Calculated band gap, effective hole mass and volume per atom across crystals that contain magnesium

For 20 crystals that contain magnesium, the table reports band gap, effective hole mass and volume per atom. All entries come from PBEsol calculations run in VASP 6.6.1.

| crystal | structure | band gap (eV) | hole mass (mₑ) | volume per atom (Å³) |
|---|---|---|---|---|
| MgZnSnO3 | P3m1 | 0.729 | 2.9 | 14.154 |
| Mg4TiSiO8 | P3m1 | 4.522 | 2.9 | 10.883 |
| MgPbF4 | P4/mmm | 3.602 | 1.9 | 13.326 |
| MgZrO3 | Cmcm | 3.043 | 1.0 | 11.857 |
| SrMgO2 | Pnma | 3.020 | 1.0 | 13.126 |
| Mg3H2Cl4 | I4/mmm | 3.708 | 0.9 | 21.412 |
| Mg4PbSe2S3 | I4mm | 0.979 | 0.9 | 21.358 |
| Mg5Cd3S8 | P3m1 | 1.727 | 0.6 | 23.381 |
| Mg3Zn3Cd2S8 | Cmm2 | 2.119 | 0.5 | 21.754 |
| SrMgS2 | R-3m | 2.407 | 0.5 | 21.740 |
| Mg2Zn6TeSeS6 | Cm | 0.637 | 0.5 | 21.412 |
| Mg4Te3Se | P-43m | 2.046 | 0.4 | 31.444 |
| MgZn4CdS6 | C2 | 1.991 | 0.4 | 20.632 |
| Mg3HgSe4 | Pm | 1.154 | 0.4 | 26.837 |
| Mg2ZnCd3Te6 | P31m | 1.222 | 0.3 | 32.868 |
| MgZn5Te3S3 | P3m1 | 0.426 | 0.2 | 24.032 |
| MgPb3Se2S2 | Cm | 0.496 | 0.2 | 25.020 |
| MgCd4HgSe6 | Cm | 0.493 | 0.2 | 28.023 |
| MgZn3Cd4Te8 | I-4m2 | 0.898 | 0.2 | 31.652 |
| Mg2Hg3Te5 | Imm2 | 0.332 | 0.1 | 34.101 |

Mg4TiSiO8 has the largest band gap in the table, at 4.522 eV, and Mg2Hg3Te5 the smallest, at 0.332 eV. Sorting by effective hole mass shows a tendency: the larger the effective hole mass, the larger the band gap, with some departures. Consider MgZnSnO3 and SrMgS2. Although the effective hole mass of MgZnSnO3 is larger (2.9 mₑ against 0.5 mₑ), its band gap is smaller: 0.729 eV against 2.407 eV. The comparison of Mg4PbSe2S3 with Mg4Te3Se runs against the tendency too: effective hole mass is 0.9 mₑ for Mg4PbSe2S3 and 0.4 mₑ for Mg4Te3Se, so Mg4PbSe2S3 has the larger effective hole mass, but band gap is 0.979 eV for Mg4PbSe2S3 and 2.046 eV for Mg4Te3Se, which makes it smaller for Mg4PbSe2S3. Mean band gap: 0.660 eV for the 3 crystals that contain mercury, 1.975 eV for the others. Measured band gaps are usually larger than those calculated with PBEsol.